Crystals that contain zirconium and their calculated bulk modulus and minimum optical phonon frequency

The table below lists the bulk modulus and minimum optical phonon frequency of 10 crystals that contain zirconium, all calculated with MACE-MPA-0 in MACE.

| crystal | bulk modulus (GPa) | min. optical phonon at Γ (cm⁻¹) |
|---|---|---|
| ZrSn3S8 (R-3m) | 36.92 | 53 |
| ZrHfSi4 (P2/c) | 133.02 | 95 |
| Zr2InB (P6_3/mmc) | 96.13 | 51 |
| Zr4CoCu (I422) | 112.48 | 70 |
| ZrSi5N8 (R-3m) | 250.67 | 115 |
| Zr2Fe2AsI (R3m) | 138.97 | 95 |
| Zr2Ru2AsP (P-6) | 220.03 | 78 |
| ZrSi3Ge2C2 (Cm) | 99.30 | 72 |
| ZrHfNbN3 (I4mm) | 280.09 | 90 |
| ZrHfTi2N4 (Pmmm) | 260.89 | 82 |

The highest minimum optical phonon frequency in the table belongs to ZrSi5N8 (115 cm⁻¹), the lowest to Zr2InB (51 cm⁻¹). Crystals with a higher minimum optical phonon frequency tend to have a higher bulk modulus as well, although the trend is not without exceptions.

ZrHfSi4 and ZrHfTi2N4 go against this trend. ZrHfSi4 has the higher minimum optical phonon frequency of the two (95 cm⁻¹ against 82 cm⁻¹), yet its bulk modulus, 133.02 GPa, is lower than that of ZrHfTi2N4, 260.89 GPa. Averaged over the 3 crystals that contain nitrogen, the minimum optical phonon frequency is 96 cm⁻¹. For the remaining crystals the mean is 73 cm⁻¹.